Table of maximum atomic spin moment, density of states near the Fermi level and work function for films that contain manganese

Calculations with LDA in SIESTA 5.4.2 gave the maximum atomic spin moment, density of states near the Fermi level and work function of 12 films that contain manganese, which are collected in this table. The crystal structures had been relaxed with PBE before these calculations.

```
crystal,crystal structure,film,max. spin moment of an atom (μB),DOS within 0.2 eV of the Fermi level (states/eV per atom),work function (eV)
NbMn(010),–,"11 Å, Mn at the surface",1.7,1.2,4.4
MnZnPd4(010),P2_1/m,6.2 Å,4.3,0.4,4.8
Mn2RuSi(110),F-43m,4.1 Å,4.0,0.9,4.4
CaMn5S6(100),C2/m,16.6 Å,4.3,0.5,4.7
MnZn2Cu(110),P4/mmm,3.8 Å,3.8,0.7,4.1
MnP(100),–,"8 Å, P at the surface",2.4,0.9,4.9
MnCoSi(100),Pnma,11.4 Å,3.7,0.8,4.0
MnCoAs2(100),Pmn2_1,6.9 Å,3.4,0.7,4.8
MnFe2CoNi2(001),P2/m,6.1 Å,3.1,0.9,4.9
Mn2GaSi(100),Pmn2_1,5.8 Å,3.4,0.6,4.6
Nb5Mn3Fe2(010),–,"11 Å, Fe at the surface",1.4,1.1,4.2
MnZnTe2(10-10),P-3m1,3.6 Å,4.3,0.5,4.8
```

- Where the density of states near the Fermi level was higher, the maximum atomic spin moment was usually smaller.
- Mn2RuSi(110) and MnCoAs2(100) went against this. With a density of states near the Fermi level of 0.9 states/eV per atom, Mn2RuSi(110) exceeded MnCoAs2(100), at 0.7 states/eV per atom, yet the maximum atomic spin moment of Mn2RuSi(110) was 4.0 μB and thus larger than the 3.4 μB of MnCoAs2(100).
- Of the crystals in the table, 3 contain zinc. Their density of states near the Fermi level averaged 0.5 states/eV per atom, whereas the others averaged 0.8 states/eV per atom.
- The density of states near the Fermi level ranged from 0.4 states/eV per atom for MnZnPd4(010) to 1.2 states/eV per atom for NbMn(010).